**Point defects in crystals that contain tin compared by maximum gap near the Fermi level and distance to the site's neighbours**

Here are 10 point defects in crystals that contain tin. Their maximum gap near the Fermi level and distance to the site's neighbours were calculated with r2SCAN+D3(BJ) in the unnamed code.

```
crystal      crystal structure                      defect  max. gap near the Fermi level (eV)  mean distance to neighbours (Å)
SnSe2                CdI2 type                    16.7% Hf                                 0.5                            2.698
CaSnO3                     R-3  Se-doped, cell of 40 atoms                                 2.9                            2.590
Sn2AsPCl2                   Pm                     12.5% S                                 1.7                            2.544
CdSnO3                    Pnma                    8.33% Se                                 0.8                            2.502
Al2Ga2SnO8                C2/m                    4.17% Cl                                 3.3                            2.418
CdSnP2                   I-42d  Ge-doped, cell of 40 atoms                                 0.9                            2.344
SnC                     P6_3mc   B-doped, cell of 36 atoms                                 0.9                            2.205
Cd2SnO4                   Pbam  Ga-doped, cell of 28 atoms                                 0.9                            2.174
ZnSn3O4                   I4mm  Ga-doped, cell of 32 atoms                                 0.6                            2.023
Cd3Cu2Sn3O8                 C2  Al-doped, cell of 32 atoms                                 0.8                            1.813
```

There is no clear relation between the maximum gap near the Fermi level and the distance to the site's neighbours in this table. The largest distance to the site's neighbours belongs to SnSe2 with 16.7% Hf (2.698 Å) and the smallest to Al-doped Cd3Cu2Sn3O8 (1.813 Å).